Gathered in the table are 12 crystals of three elements, together with their minimum direct gaps as calculated with SIESTA using PBE. The geometries entering these calculations stem from an earlier relaxation with PBEsol. The column of mean atomic masses derives from the formulas and not from the calculations.

| crystal | structure | minimum direct gap (eV) | mean atomic mass (u) |
|---|---|---|---|
| TiSi2C3 | I-4m2 | 0.830 | 23.3 |
| La2SO6 | C2/c | 5.073 | 45.1 |
| TiSiC2 | P3m1 | 1.218 | 25.0 |
| YTaO4 | C2/c | 4.084 | 55.6 |
| Sc3AlO6 | R3 | 4.471 | 25.8 |
| Hf3SiO8 | R-3 | 4.169 | 57.6 |
| MgHf2O5 | Cmcm | 5.022 | 57.7 |
| Sc2AlN3 | Cmc2_1 | 0.772 | 26.5 |
| MgTiO3 | R-3c | 2.448 | 24.0 |
| Si3GeC4 | Cm | 2.769 | 25.6 |
| GaBO3 | R-3c | 4.129 | 25.7 |
| AlGaO3 | R-3 | 4.206 | 28.9 |

The largest minimum direct gap in the set belongs to La2SO6 (5.073 eV), and the smallest to Sc2AlN3 (0.772 eV). In most of these crystals a higher mean atomic mass is matched by a larger minimum direct gap, although this holds as a tendency rather than a rule. A counterexample is provided by YTaO4, whose mean atomic mass is higher than that of Sc3AlO6 (55.6 u against 25.8 u) while its minimum direct gap is smaller (4.084 eV against 4.471 eV). For the 8 crystals that contain oxygen, the mean minimum direct gap comes to 4.200 eV, and for the remaining crystals to 1.397 eV.